## Crystals of space group I4/mmm: elastic constant C33 and minimum optical phonon frequency

Tabulated are calculated elastic constant C33 and minimum optical phonon frequency (PET-OMAD-S, UPET) for 10 crystals of space group I4/mmm.

```
crystal      C33 (GPa)  min. optical phonon at Γ (cm⁻¹)
ZnPb3Se2S2       118.9                            -93.3
SnPb4Se5         124.9                            -34.2
Cs3Rb2I3Br2       25.2                             12.2
SnPb2SeS2        136.4                             29.9
LaCd4             88.7                             52.0
Ta4NbC5          636.2                             76.8
HfTi2N3          520.4                            154.5
Ti2VCN2          500.2                            220.1
Ti2VC3           543.7                            232.2
TaSi2            339.8                            263.1
```

Among these crystals, TaSi2 shows the highest minimum optical phonon frequency and ZnPb3Se2S2 the lowest, with 263.1 cm⁻¹ and -93.3 cm⁻¹. A higher elastic constant C33 tends to go with a higher minimum optical phonon frequency.

An exception is Ta4NbC5: its elastic constant C33 is higher than that of TaSi2 (636.2 GPa against 339.8 GPa), yet its minimum optical phonon frequency is lower (76.8 cm⁻¹ against 263.1 cm⁻¹). A mean minimum optical phonon frequency of -32.5 cm⁻¹ holds for the 3 crystals that contain selenium, compared with 144.4 cm⁻¹ for the others. The table reports imaginary phonon frequencies as negative values. Any such value means the structure is not stable in this form.